Below are longitudinal speed of sound, Debye temperature and Poisson's ratio for 9 crystals of space group P3m1 that contain magnesium. The values were computed with PET-MAD-S 1.6, using UPET 0.3.1.

| crystal | longitudinal speed of sound (km/s) | elastic Debye temperature (K) | Poisson's ratio |
|---|---|---|---|
| SrCa3Mg8 | 5.252 | 332.94 | 0.2269 |
| MgZnSeS | 5.005 | 302.38 | 0.3210 |
| MgCu7Se2S6 | 4.845 | 257.82 | 0.3941 |
| MgCuSe2 | 4.080 | 215.03 | 0.3742 |
| Y2MgAg2Sn | 3.991 | 242.72 | 0.3091 |
| MgZn5Te5S | 3.871 | 227.55 | 0.2991 |
| MgZnHgTe3 | 3.262 | 173.28 | 0.3260 |
| MgBeHg2Te4 | 3.132 | 163.40 | 0.3379 |
| MgHg2Te2Se | 2.837 | 124.47 | 0.3948 |

The longitudinal speed of sound of SrCa3Mg8, 5.252 km/s, is the highest in the table. That of MgHg2Te2Se, 2.837 km/s, is the lowest. Crystals with a higher Debye temperature mostly have a higher longitudinal speed of sound as well. One exception: Y2MgAg2Sn, with Debye temperature 242.72 K, has a longitudinal speed of sound of 3.991 km/s, while MgCuSe2, with Debye temperature 215.03 K, has 4.080 km/s. So Y2MgAg2Sn has the higher Debye temperature but its longitudinal speed of sound is lower.

Not all of these crystals are known to be makeable. Calculations of this kind cannot show this, and some exist only on paper.